## Computed surface energy and mean nearest-neighbour distance across films that contain hafnium

For each of 11 films that contain hafnium, the table gives the surface energy and mean nearest-neighbour distance as calculated with MACE-MPA-0 in MACE.

```json
[
  {"crystal": "ZrHfC2(10-10)", "crystal structure": "R-3m", "film": "4.7 Å", "surface energy (J/m²)": 3.57, "mean nearest-neighbour distance (Å)": 2.137},
  {"crystal": "HfTa2C3(10-10)", "crystal structure": "P-3m1", "film": "11.1 Å", "surface energy (J/m²)": 3.39, "mean nearest-neighbour distance (Å)": 2.146},
  {"crystal": "Sr2HfSiO6(110)", "crystal structure": "Fm-3m", "film": "8.2 Å", "surface energy (J/m²)": 2.23, "mean nearest-neighbour distance (Å)": 1.968},
  {"crystal": "Hf2InC(10-10)", "crystal structure": "P6_3/mmc", "film": "11.5 Å", "surface energy (J/m²)": 2.10, "mean nearest-neighbour distance (Å)": 2.446},
  {"crystal": "HfPtSi(001)", "crystal structure": "Pnma", "film": "7.5 Å", "surface energy (J/m²)": 2.08, "mean nearest-neighbour distance (Å)": 2.547},
  {"crystal": "HfMoCN(11-20)", "crystal structure": "P3m1", "film": "8.8 Å", "surface energy (J/m²)": 2.06, "mean nearest-neighbour distance (Å)": 2.100},
  {"crystal": "Hf3CoPd2Ge3(010)", "crystal structure": "Amm2", "film": "17.7 Å", "surface energy (J/m²)": 1.96, "mean nearest-neighbour distance (Å)": 2.570},
  {"crystal": "HfMoAs4(010)", "crystal structure": "Cm", "film": "8.4 Å", "surface energy (J/m²)": 1.29, "mean nearest-neighbour distance (Å)": 2.561},
  {"crystal": "HfNiSiGe(100)", "crystal structure": "Pmn2_1", "film": "3.9 Å", "surface energy (J/m²)": 1.26, "mean nearest-neighbour distance (Å)": 2.401},
  {"crystal": "Hf3Sb2S3(10-10)", "crystal structure": "P-62m", "film": "12.5 Å", "surface energy (J/m²)": 1.18, "mean nearest-neighbour distance (Å)": 2.541},
  {"crystal": "SrHfZn2(110)", "crystal structure": "P4/mmm", "film": "4.9 Å", "surface energy (J/m²)": 0.79, "mean nearest-neighbour distance (Å)": 2.883}
]
```

The mean nearest-neighbour distance and the surface energy broadly run in opposite directions: crystals with a larger mean nearest-neighbour distance generally have a lower surface energy. Compare HfPtSi(001) with HfNiSiGe(100): the mean nearest-neighbour distance is 2.547 Å against 2.401 Å, so larger for HfPtSi(001), while the surface energy of HfPtSi(001) is higher, 2.08 J/m² against 1.26 J/m². Values of mean nearest-neighbour distance range from 1.968 Å for Sr2HfSiO6(110) to 2.883 Å for SrHfZn2(110).